The table collects calculated Young's modulus, Debye temperature and Poisson's ratio for 12 crystals that contain iridium. The method was PBEsol, and the program VASP 6.6.1.

```
crystal        structure  Young's modulus (GPa)  elastic Debye temperature (K)  Poisson's ratio
PdPt2IrSi4            Pm                    221                         369.97            0.319
Al3GaIr4           Im-3m                    262                         370.69            0.325
Ir3RuO8             Cmmm                    278                         476.81            0.344
PdIrSi2             Pmm2                    226                         392.94            0.324
Al3Ir               Pmm2                    132                         341.87            0.360
CoIr              P4/mmm                    473                         477.12            0.254
TaCoIrRu            Pmmm                    416                         439.48            0.277
TiAlIrRu            P4mm                    273                         425.93            0.309
SrTiGaIr           F-43m                     41                         161.29            0.441
Ir2Sb       antifluorite                    188                         269.39            0.359
VIr               P4/mmm                    350                         418.39            0.307
IrO2                Pa-3                    395                         537.06            0.300
```

The highest Poisson's ratio in the table belongs to SrTiGaIr, at 0.441, and the lowest to CoIr, at 0.254. There is a tendency for Poisson's ratio and Young's modulus to run in opposite directions: a higher Poisson's ratio generally comes with a lower Young's modulus. Not every pair fits, however. For Ir3RuO8 and PdPt2IrSi4 the Poisson's ratio is 0.344 and 0.319, and the Young's modulus is 278 GPa and 221 GPa, so the higher Poisson's ratio here goes with the higher Young's modulus.